Below are effective hole mass, lattice parameter b and lattice parameter a of 6 crystals of space group P2/m. We calculated them with CP2K at the LDA level.

| crystal | hole mass (mₑ) | b (Å) | a (Å) |
|---|---|---|---|
| Al2Si2TeS | 0.35 | 3.822 | 6.546 |
| Y2ScInN4 | 0.39 | 3.320 | 5.693 |
| ScAgI4 | 0.56 | 4.097 | 6.626 |
| Y4AsClO4 | 0.66 | 3.767 | 6.493 |
| Y2AlInN4 | 0.77 | 3.303 | 5.480 |
| AlInCu2O4 | 1.08 | 3.033 | 5.368 |

- A larger lattice parameter b mostly goes with a smaller effective hole mass here.
- An example against the trend: ScAgI4 has a lattice parameter b of 4.097 Å, Al2Si2TeS one of 3.822 Å. The effective hole mass of ScAgI4 is 0.56 mₑ, which is larger than 0.35 mₑ for Al2Si2TeS.
- Among the entries, 3 contain indium. Their effective hole mass averages 0.75 mₑ, while the other crystals average 0.52 mₑ.
- Y2ScInN4 has a lattice parameter b of 3.320 Å and Y2AlInN4 one of 3.303 Å. Their effective hole mass values, 0.39 mₑ and 0.77 mₑ, lie well apart.
- The largest effective hole mass in the table belongs to AlInCu2O4, at 1.08 mₑ. The smallest belongs to Al2Si2TeS, at 0.35 mₑ.